**Point defects in crystals that contain aluminium: calculated defect formation energy and outward shift of the neighbours**

The table below lists the defect formation energy and outward shift of the neighbours of 7 point defects in crystals that contain aluminium, all calculated with PBE in VASP.

| crystal | crystal structure | defect | defect formation energy (eV) | mean outward shift of neighbours (Å) |
|---|---|---|---|---|
| BaAl5O9 | P6_3/mmc | O vacancy (site 3 of 3), cell of 29 atoms | 1.1 | 0.2 |
| YAl2N3 | P-3m1 | N-on-Al antisite, cell of 24 atoms | 8.9 | 0.0 |
| AlGa3Sb2As2 | Pmm2 | As vacancy (next to 2 Al and 2 Ga), cell of 31 atoms | 3.0 | −0.2 |
| AlGa2P3 | P3m1 | Ga vacancy (site 1 of 2), cell of 23 atoms | 4.2 | −0.1 |
| AlF3 | R-3c | F vacancy, cell of 31 atoms | 2.0 | 0.0 |
| Al5W | P6_322 | Al-on-W antisite, cell of 36 atoms | 1.2 | 0.0 |
| Li2AlPd | F-43m | Li-on-Pd antisite, cell of 32 atoms | 1.8 | 0.1 |

On the whole, the defect formation energy runs against the outward shift of the neighbours, with crystals of larger outward shift of the neighbours mostly showing a lower defect formation energy. Comparing the N-on-Al antisite in YAl2N3 with the As vacancy in AlGa3Sb2As2 shows a departure from the tendency: the N-on-Al antisite in YAl2N3 has the larger outward shift of the neighbours (0.0 Å versus −0.2 Å) but the higher defect formation energy (8.9 eV versus 3.0 eV). Of the crystals listed, the N-on-Al antisite in YAl2N3 has the highest defect formation energy (8.9 eV), while the lowest defect formation energy belongs to the O vacancy in BaAl5O9 (1.1 eV). Defect energies are stated for neutral defects, with atoms exchanged with the pure elements.